Listed: 11 crystals of three elements, with their band gaps from HSE06 calculations in VASP 6.6.1. Structures: relaxed with LDA before these calculations. Mean atomic mass: taken from the formula, not from the calculations.

```
crystal,structure,band gap (eV),mean atomic mass (u)
Li2SeO,P6_3mc,0.000,27
Si4SnC5,R3m,1.154,29
In2Si2O7,C2/m,4.965,36
NaBr2F,P4/mmm,1.503,50
GaAlAs2,R3m,1.881,62
GaIn3P4,P-43m,1.878,67
Gd2SO2,P-3m1,4.136,76
FeRuSe4,P2/m,1.423,79
Al3GaSb4,P-4m2,1.573,80
In4As3P,Amm2,0.876,89
Zr6TiTe2,P-62m,0.000,94
```

The mean atomic mass does not follow the band gap in any clear way. Average band gap of the 3 crystals that contain oxygen: 3.034 eV. Of the others: 1.286 eV.